The table gives the maximum shift of a host atom and defect formation energy calculated for 15 phosphorus vacancies in crystals that contain phosphorus. The calculations were performed with UPET at the PET-OMat-S level.

| crystal | crystal structure | defect | max. shift of a host atom (Å) | defect formation energy (eV) |
|---|---|---|---|---|
| TaNb2P3 | P-6m2 | P vacancy (next to 6 Nb), cell of 23 atoms | 0.05 | 4.183 |
| AlInP2 | P-4m2 | P vacancy (next to 4 Al), cell of 31 atoms | 0.10 | 3.823 |
| Al2AsP | P-4m2 | P vacancy, cell of 31 atoms | 0.11 | 3.909 |
| GaAlP2 | Cm | P vacancy (site 2 of 6), cell of 35 atoms | 0.14 | 3.173 |
| AlGa5As4P2 | R3 | P vacancy (next to 4 Ga), cell of 23 atoms | 0.22 | 3.077 |
| Al6Sb3AsP2 | Pmm2 | P vacancy (site 2 of 2), cell of 47 atoms | 0.23 | 3.781 |
| Na3P | P6_3/mmc | P vacancy, cell of 23 atoms | 0.27 | 2.237 |
| GaInP2 | P3m1 | P vacancy (site 1 of 6), cell of 35 atoms | 0.31 | 1.894 |
| Al2Ga3InP6 | Cm | P vacancy (site 6 of 6), cell of 23 atoms | 0.32 | 3.373 |
| ZnGeP2 | I-42d | P vacancy, cell of 31 atoms | 0.37 | 1.858 |
| In2PN | P-4m2 | P vacancy, cell of 31 atoms | 0.40 | 0.706 |
| AlInSbP | P3m1 | P vacancy, cell of 35 atoms | 0.44 | 2.517 |
| Ga2In5P7 | Imm2 | P vacancy (site 1 of 4), cell of 27 atoms | 0.48 | 2.259 |
| MgVPBr | P4/mmm | P vacancy, cell of 31 atoms | 0.53 | 2.224 |
| FePTe3 | – | P vacancy, sheet, cell of 29 atoms | 1.04 | -0.335 |

The lowest defect formation energy is obtained for the P vacancy in FePTe3, with -0.335 eV, and the highest for the P vacancy in TaNb2P3, with 4.183 eV. A tendency for the defect formation energy to be lower in crystals whose maximum shift of a host atom is larger can be seen in the table. A deviation is observed for the P vacancy in AlInSbP compared with the P vacancy in GaInP2. Its maximum shift of a host atom is larger (0.44 Å against 0.31 Å), but its defect formation energy (2.517 eV) is higher than that of the P vacancy in GaInP2 (1.894 eV). An additional counterexample is provided by the P vacancy in Ga2In5P7 relative to the P vacancy in ZnGeP2. The larger maximum shift of a host atom is found for the P vacancy in Ga2In5P7 (0.48 Å, as opposed to 0.37 Å), while the defect formation energy of the P vacancy in Ga2In5P7, at 2.259 eV, is higher than that of the P vacancy in ZnGeP2 at 1.858 eV. For the 7 crystals that contain aluminium, the defect formation energy averages 3.379 eV, against 1.878 eV for all other entries.

The energies reported for the defects, which are all neutral, correspond to the exchange of atoms with the pure elements.